**Table of band gaps: crystals that contain titanium**

Below are band gaps for 9 crystals that contain titanium. The values come from PBEsol0 calculations run in VASP. All crystals were relaxed with PBEsol first. Mean atomic mass is a property of the formula, not a result of these runs.

<table>
<tr><th>crystal</th><th>band gap (eV)</th><th>mean atomic mass (u)</th></tr>
<tr><td>PbTiO3 (P4mm)</td><td>3.626</td><td>61</td></tr>
<tr><td>PbTiO3 (R3m)</td><td>3.989</td><td>61</td></tr>
<tr><td>Ba2HfTiO6 (P4/mmm)</td><td>4.578</td><td>60</td></tr>
<tr><td>Ba2HfTiO6 (P4mm)</td><td>4.732</td><td>60</td></tr>
<tr><td>ZrHf2TiO8 (P-42m)</td><td>5.862</td><td>52</td></tr>
<tr><td>Ba2ZrTiO6 (P4mm)</td><td>3.940</td><td>51</td></tr>
<tr><td>Ba3ZrTi2O9 (P4/mmm)</td><td>3.949</td><td>50</td></tr>
<tr><td>Zr2HfTiO8 (C222)</td><td>5.304</td><td>45</td></tr>
<tr><td>SrTiO3 (cubic perovskite)</td><td>3.960</td><td>37</td></tr>
</table>

Here the band gap varies without a clear connection to the mean atomic mass. Mean band gap: 5.119 eV for the 4 crystals that contain hafnium, 3.893 eV for the others. ZrHf2TiO8 has the largest band gap in the table, 5.862 eV. PbTiO3 (P4mm) has the smallest, 3.626 eV. Whether every one of these crystals can be made is not shown by such calculations. Some are known only on paper.